### Calculated density, volume per atom and density of states near the Fermi level of crystals of space group Cmcm

For 8 crystals of space group Cmcm, we collect here the density, volume per atom and density of states near the Fermi level as calculated with rVV10 using VASP 6.6.1. The mean atomic mass in the table requires no calculation, since it follows from the formula.

\begin{tabular}{lrrrr}
\hline
crystal & density (g/cm³) & mean atomic mass (u) & volume per atom (Å³) & DOS within 0.2 eV of the Fermi level (states/eV per atom) \\
\hline
Sn2Te & 5.31 & 121.7 & 38.038 & 0.18 \\
Ge2Te & 5.15 & 91.0 & 29.351 & 0.16 \\
MoSe3 & 5.40 & 83.2 & 25.577 & 0.58 \\
Si2Te & 3.84 & 61.3 & 26.497 & 0.18 \\
CoPbH3 & 7.60 & 53.8 & 11.757 & 0.47 \\
NbSi2 & 5.31 & 49.7 & 15.531 & 0.44 \\
MoS3 & 3.55 & 48.0 & 22.498 & 0.41 \\
TiAl2 & 3.49 & 33.9 & 16.168 & 0.74 \\
\hline
\end{tabular}

Among these crystals, Sn2Te has the largest volume per atom at 38.038 Å³, while CoPbH3 has the smallest at 11.757 Å³. Looking down the table, the crystals with a higher mean atomic mass mostly show a larger volume per atom as well. Not every crystal follows this pattern. Compare CoPbH3 and MoS3, whose mean atomic mass values are 53.8 u and 48.0 u, respectively. Although the mean atomic mass of CoPbH3 is higher, its volume per atom (11.757 Å³) is smaller than that of MoS3 (22.498 Å³). For the series Si2Te 26.497 Å³, Ge2Te 29.351 Å³, Sn2Te 38.038 Å³, where only one element changes down a group, the volume per atom goes up at every step. Splitting the table helps here: the 3 crystals that contain tellurium average 31.295 Å³ in volume per atom, the remaining ones 18.306 Å³.